This table holds calculated maximum atomic spin moment, maximum gap near the Fermi level, change in volume per atom and distance to the site's neighbours for 7 point defects in crystals that contain zirconium, obtained with PBE in Quantum ESPRESSO 7.5.

| crystal | crystal structure | defect | max. spin moment of an atom (μB) | max. gap near the Fermi level (eV) | change in volume (%) | mean distance to neighbours (Å) |
|---|---|---|---|---|---|---|
| ZrHfO4 | I-4m2 | Al-doped, cell of 30 atoms | 0.18 | 3.797 | -2.6 | 1.95 |
| ZrO2 | Ccce | 12.5% N, −3.6% biaxial strain in the (110) plane | 0.51 | 2.391 | 1.2 | 2.43 |
| Zr3HfO8 | Amm2 | 6.25% N | 0.52 | 2.798 | 0.7 | 2.09 |
| Ba2ZrTiO6 | Fm-3m | 8.33% N | 0.54 | 1.183 | 1.2 | 2.11 |
| SrZrO3 | cubic perovskite | 16.7% N | 0.59 | 2.014 | 2.1 | 2.15 |
| Zr3GeO8 | I-42m | 8.33% V | 0.74 | 1.978 | -0.8 | 1.86 |
| ZrMnO3 | R3c | Fe-doped, cell of 40 atoms | 3.95 | 0.831 | -0.4 | 2.17 |

As a tendency, crystals with a larger maximum atomic spin moment showed a smaller maximum gap near the Fermi level. A counterexample was Zr3HfO8 with 6.25% N compared with ZrO2 with 12.5% N. Its maximum atomic spin moment of 0.52 μB exceeded the 0.51 μB of ZrO2 with 12.5% N, but its maximum gap near the Fermi level of 2.798 eV was larger than the 2.391 eV of ZrO2 with 12.5% N. At the top of the range in maximum atomic spin moment stood Fe-doped ZrMnO3 with 3.95 μB, and at the bottom Al-doped ZrHfO4 with 0.18 μB.